This table records the elastic constant C13 and Young's modulus obtained for 9 crystals of space group P-4m2. All values were calculated with MACE-MPA-0 in MACE. The calculations did not settle whether every crystal listed can be made. Some are known only on paper.

| crystal | C13 (GPa) | Young's modulus (GPa) |
|---|---|---|
| Si2GeSn | 56 | 78.66 |
| In4SbAsP2 | 46 | 56.77 |
| MnCo3Ni3Pt | 141 | 257.39 |
| RbScZnN2 | 12 | 54.76 |
| In2AsP | 51 | 64.56 |
| GaAlN2 | 131 | 262.76 |
| Zn3CdTe2O2 | 58 | 39.51 |
| Co3Pd3PtW | 151 | 220.08 |
| AlIn2TlSb4 | 35 | 43.98 |

Of all entries, the elastic constant C13 of Co3Pd3PtW was highest (151 GPa), and that of RbScZnN2 was lowest (12 GPa). Crystals with a higher elastic constant C13 mostly had a higher Young's modulus as well. Zn3CdTe2O2 and In4SbAsP2 did not follow this tendency. Zn3CdTe2O2 had the higher elastic constant C13 of the two (58 GPa against 46 GPa), but its Young's modulus of 39.51 GPa was lower than the 56.77 GPa of In4SbAsP2. Of the entries, 3 contain indium. Their mean elastic constant C13 was 44 GPa, compared with 92 GPa for the others.